# Caesium vacancies and their calculated maximum shift of a host atom and defect formation energy

The table lists the maximum shift of a host atom and defect formation energy of 9 caesium vacancies. All values were calculated with PBE in Quantum ESPRESSO 7.5.

| crystal | crystal structure | defect | max. shift of a host atom (Å) | defect formation energy (eV) |
|---|---|---|---|---|
| CsClO4 | F-43m | Cs vacancy, cell of 23 atoms | 0.010 | 5.79 |
| CsCdF3 | cubic perovskite | Cs vacancy, cell of 39 atoms | 0.105 | 5.74 |
| Cs2SrV4O12 | P4/mmm | Cs vacancy, cell of 37 atoms | 0.116 | 5.04 |
| Cs2LiInBr6 | Fm-3m | Cs vacancy, cell of 29 atoms | 0.231 | 4.86 |
| Cs3Sb2Br9 | P-3m1 | Cs vacancy (site 2 of 2), cell of 27 atoms | 0.173 | 4.14 |
| Cs2AgSbCl6 | Fm-3m | Cs vacancy, cell of 29 atoms | 0.131 | 4.01 |
| CsH | CsCl type | Cs vacancy, cell of 31 atoms | 0.387 | 1.95 |
| Cs2NbF6 | P-3m1 | Cs vacancy, cell of 26 atoms | 0.291 | 1.09 |
| CsBr | I4/mmm | Cs vacancy, −1.5% biaxial strain in the (001) plane, cell of 31 atoms | 0.190 | 0.95 |

In most cases, the crystal with the larger maximum shift of a host atom has the lower defect formation energy. The Cs vacancy in Cs2LiInBr6 and the Cs vacancy in Cs2AgSbCl6 go against this tendency. The maximum shift of a host atom of the Cs vacancy in Cs2LiInBr6 is larger, at 0.231 Å against 0.131 Å. Yet its defect formation energy is higher, at 4.86 eV against 4.01 eV. The maximum shift of a host atom ranges from 0.010 Å for the Cs vacancy in CsClO4 to 0.387 Å for the Cs vacancy in CsH.

All defects here carry no charge. The energies refer to exchanging atoms with the pure elements.